Calculated density, volume per atom and band gap of crystals that contain hafnium

The table collects revPBE results from SIESTA for the density, volume per atom and band gap of 15 crystals that contain hafnium. The mean atomic mass follows from the formula alone and is not a result of the calculations.

```
crystal    structure  density (g/cm³)  volume per atom (Å³)  mean atomic mass (u)  band gap (eV)
CaMg4Hf        P-6m2             3.45                  25.3                  52.6          0.000
Hf2SN2          Immm             8.13                  17.0                  83.4          2.082
HfTi3Si4          Pm             5.71                  15.8                  54.3          0.000
HfTi3P3C         R3m             5.93                  14.9                  53.4          0.000
Sr2ZrHfN4       C2/m             6.99                  14.9                  62.6          0.348
ZrHfPb2O6      Fm-3m             8.76                  14.8                  78.0          2.343
HfNiSi2       P4/mmm             8.35                  14.6                  73.3          0.000
HfTaPb2O6     P4/mmm            10.14                  14.3                  87.0          0.000
Hf3N4          Fd-3m            10.37                  13.5                  84.5          0.967
ZrHfNbN3        I4mm             9.53                  11.7                  67.4          0.000
Hf3SnO8        I-42m             9.22                  11.7                  65.2          3.224
Hf3SnO8        P-43m             9.38                  11.5                  65.2          3.549
HfTiO4        I4_1/a             7.26                  11.1                  48.4          3.151
ZrHfTi6N8       Amm2             6.64                  10.5                  41.8          0.000
HfCo3C2       P6/mmm            10.47                  10.0                  63.2          0.000
```

In most cases, the crystal with the higher mean atomic mass also has the higher density. Hf2SN2 departs from this trend: its mean atomic mass is higher than that of HfCo3C2 (83.4 u against 63.2 u), yet its density is lower (8.13 g/cm³ against 10.47 g/cm³). Hf2SN2 is less dense than HfCo3C2 despite its heavier atoms. The reason lies in the volume per atom, 17.0 Å³ for Hf2SN2 against 10.0 Å³ for HfCo3C2, which more than offsets the extra mass because density equals mean atomic mass over volume per atom. HfTi3Si4 and HfTiO4 form a further counterexample. Although HfTi3Si4 has the higher mean atomic mass (54.3 u versus 48.4 u), it has a lower density, with 5.71 g/cm³ against 7.26 g/cm³ for HfTiO4. Although the atoms of HfTi3Si4 are heavier, it is the less dense of the two because they take up more room, with a volume per atom of 15.8 Å³ against 11.1 Å³ for HfTiO4. Since density is the mean atomic mass divided by the volume per atom, this difference in volume accounts for the result. Of all crystals listed, HfCo3C2 shows the highest density, at 10.47 g/cm³, while CaMg4Hf shows the lowest, at 3.45 g/cm³. Although the mean atomic mass of Sr2ZrHfN4 (62.6 u) is close to that of HfCo3C2 (63.2 u), the two differ clearly in density, with 6.99 g/cm³ and 10.47 g/cm³. Crystals that contain titanium, 4 in number, reach a mean density of 6.38 g/cm³, while the others reach 8.62 g/cm³.